Using CHGNet 0.3.0 in the chgnet package, I worked out the distance to the site's neighbours and change in volume per atom for 15 nitrogen-doped crystals, and these calculated values make up the table below.

```
crystal     crystal structure                                                              defect  mean distance to neighbours (Å)  change in volume (%)
Al2Ga2GeO8               C2/m                                           N-doped, cell of 26 atoms                             1.80                 1.224
MgZnO2                   P3m1                                           N-doped, cell of 32 atoms                             2.02                 0.796
Mg3Zn2O5                 R-3m                                           N-doped, cell of 40 atoms                             2.12                 0.396
MgO                 rock salt                                           N-doped, cell of 54 atoms                             2.11                 0.338
MgZnCdO3                 P3m1                                           N-doped, cell of 36 atoms                             2.13                 0.333
CaCd5O6                  C2/m                                           N-doped, cell of 24 atoms                             2.39                 0.322
K2Si2Pb2O7                P-3                                           N-doped, cell of 26 atoms                             1.71                 0.254
TaNbAl2O8                  Cm                                           N-doped, cell of 36 atoms                             1.87                 0.129
Si3SnC4                   R3m  N-doped, −0.5% biaxial strain in the (111) plane, cell of 32 atoms                             1.98                -0.022
Ni3SO6                     R3                                           N-doped, cell of 40 atoms                             1.92                -0.084
B4C                      R-3m                                           N-doped, cell of 60 atoms                             1.32                -0.206
TaSi4C5                  P3m1                                           N-doped, cell of 40 atoms                             1.96                -0.240
LiCrO2                   R-3m                                           N-doped, cell of 28 atoms                             2.09                -0.454
SrS                 rock salt                                           N-doped, cell of 32 atoms                             2.77                -2.346
Mg2Zn3S5                  R3m                                           N-doped, cell of 30 atoms                             2.03                -3.071
```

For these crystals, the change in volume per atom and the distance to the site's neighbours seem to vary independently of each other. Taking the 3 crystals that contain carbon on their own gives a mean distance to the site's neighbours of 1.75 Å, while the rest of the table averages 2.08 Å.